This table gives calculated values of density of states near the Fermi level and minimum optical phonon frequency for 7 crystals of space group P-3m1 that contain tellurium. The calculations were done with PBEsol in GPAW.

| crystal | DOS within 0.2 eV of the Fermi level (states/eV per atom) | min. optical phonon at Γ (cm⁻¹) |
|---|---|---|
| FeNiTe2 | 0.95 | 92.6 |
| MnZnTe2 | 0.58 | 83.1 |
| Zn3TeSe2 | 0.25 | 36.5 |
| CrPtTe4 | 0.30 | 34.8 |
| MnCdTe2 | 0.45 | 70.2 |
| PdPtTe2 | 0.51 | 57.1 |
| ZnPb2Te2S | 0.04 | 36.0 |

The highest density of states near the Fermi level in this table is that of FeNiTe2, 0.95 states/eV per atom, while the lowest is that of ZnPb2Te2S, 0.04 states/eV per atom. Broadly speaking, where the density of states near the Fermi level is higher, the minimum optical phonon frequency is higher as well.

Not every pair follows this. The minimum optical phonon frequency of CrPtTe4 (34.8 cm⁻¹) is lower than that of Zn3TeSe2 (36.5 cm⁻¹), even though CrPtTe4 has a higher density of states near the Fermi level, 0.30 states/eV per atom against 0.25 states/eV per atom. The mean density of states near the Fermi level is 0.29 states/eV per atom for the 3 crystals that contain zinc, and 0.55 states/eV per atom for those that do not.